### Crystals of four elements: transverse speed of sound, bulk modulus, longitudinal speed of sound and elastic constant C44

Calculations with rVV10 in the unnamed plane-wave code provided the transverse speed of sound, bulk modulus, longitudinal speed of sound and elastic constant C44 for the 11 crystals of four elements in the following table.

| crystal | structure | transverse speed of sound (km/s) | bulk modulus (GPa) | longitudinal speed of sound (km/s) | C44 (GPa) |
|---|---|---|---|---|---|
| CaAlSiH | P3m1 | 4.1 | 54 | 6.80 | 34.4 |
| Ba2TiRuO6 | P4/mmm | 3.8 | 162 | 6.64 | 102.0 |
| SrAlSiH | P3m1 | 3.6 | 52 | 5.84 | 38.5 |
| ZnAl2SiAs4 | I-42m | 3.2 | 65 | 5.44 | 52.1 |
| ZnCdC2N4 | R-3m | 2.2 | 100 | 5.43 | 9.9 |
| La2MnCdO6 | R-3 | 2.3 | 137 | 5.23 | 25.5 |
| BaAlSiH | P3m1 | 3.2 | 50 | 5.18 | 39.3 |
| ZnGa2SiAs4 | I-42m | 2.9 | 62 | 4.92 | 51.5 |
| CaCdPF | P4/nmm | 2.3 | 59 | 4.52 | 17.2 |
| SrCdPF | P4/nmm | 2.4 | 55 | 4.27 | 26.2 |
| PbAs2Te2S2 | R-3m | 2.0 | 40 | 3.47 | 22.0 |

For elastic constant C44, the extremes are Ba2TiRuO6 with 102.0 GPa and ZnCdC2N4 with 9.9 GPa. Where the elastic constant C44 is higher, the transverse speed of sound is in most cases higher too.

Compared with CaAlSiH, ZnAl2SiAs4 has the higher elastic constant C44 (52.1 GPa against 34.4 GPa), but its transverse speed of sound, 3.2 km/s, is lower than the 4.1 km/s of CaAlSiH. A further exception is found for ZnGa2SiAs4 and SrAlSiH: ZnGa2SiAs4 has the higher elastic constant C44 (51.5 GPa against 38.5 GPa), yet its transverse speed of sound is lower, at 2.9 km/s compared with 3.6 km/s for SrAlSiH. Averaged over the 4 crystals that contain cadmium, the elastic constant C44 is 19.7 GPa, compared with 48.5 GPa for the rest. For CaAlSiH 34.4 GPa, SrAlSiH 38.5 GPa, BaAlSiH 39.3 GPa, which differ only in one element taken down a group, the elastic constant C44 grows at each step.